Below, net spin moment per atom, degree of spin polarisation near the Fermi level and density of states near the Fermi level for 6 crystals of space group P-6m2. All of it was calculated in SIESTA at the vdW-DF-C09 level. The crystal structures were relaxed beforehand with PBEsol, a different method from the one used here.

\begin{tabular}{lrrr}
\hline
crystal & net moment per atom (μB) & degree of spin polarisation (\%) & DOS within 0.2 eV of the Fermi level (states/eV per atom) \\
\hline
NiAgIr6 & 0.10 & 4.1 & 1.9 \\
NiAgRh6 & 0.38 & 21.0 & 1.8 \\
Fe6NiAg & 1.34 & 19.9 & 1.5 \\
VPd4Ge & 0.30 & 39.3 & 1.0 \\
Co6NiAg & 1.33 & 64.7 & 0.8 \\
CoCu2Ag & 0.41 & 52.4 & 0.7 \\
\hline
\end{tabular}

As the density of states near the Fermi level goes up, the degree of spin polarisation near the Fermi level mostly goes down. Take NiAgRh6 and Fe6NiAg: the density of states near the Fermi level is higher for NiAgRh6 (1.8 states/eV per atom against 1.5 states/eV per atom), but the degree of spin polarisation near the Fermi level is higher (21.0 % against 19.9 %). The degree of spin polarisation near the Fermi level spans from NiAgIr6, at 4.1 %, to Co6NiAg, at 64.7 %.